**Point defects in crystals that contain selenium and their gap between filled and empty levels and defect formation energy**

We calculated the gap between filled and empty levels and defect formation energy of 6 point defects in crystals that contain selenium with PBE+D3(BJ) in GPAW 26.7.0. The results are collected in the table below.

| crystal | crystal structure | defect | gap between filled and empty levels (eV) | defect formation energy (eV) |
|---|---|---|---|---|
| WMo3Se2S6 | P3m1 | Mo vacancy (site 2 of 3), cell of 35 atoms | 0.000 | 5.759 |
| W3MoSe8 | P-6m2 | Se vacancy (site 2 of 4), cell of 35 atoms | 0.680 | 3.181 |
| Sn2SeS3 | P-3m1 | Se-on-Sn antisite (next to 4 S and 2 Se), cell of 36 atoms | 1.041 | 1.930 |
| AlSbSe3 | P3m1 | Se vacancy (next to 3 Sb), cell of 34 atoms | 0.369 | 1.529 |
| GaTlSeS | P3m1 | S vacancy (next to 3 Tl), cell of 31 atoms | 0.278 | 1.361 |
| ZnPbTeSe | R3m | Te-on-Pb antisite, cell of 28 atoms | 0.370 | 1.246 |

Among these crystals, the gap between filled and empty levels ranges from 0.000 eV for the Mo vacancy in WMo3Se2S6 to 1.041 eV for the Se-on-Sn antisite in Sn2SeS3. Knowing the defect formation energy of a crystal in this table does not tell us much about its gap between filled and empty levels.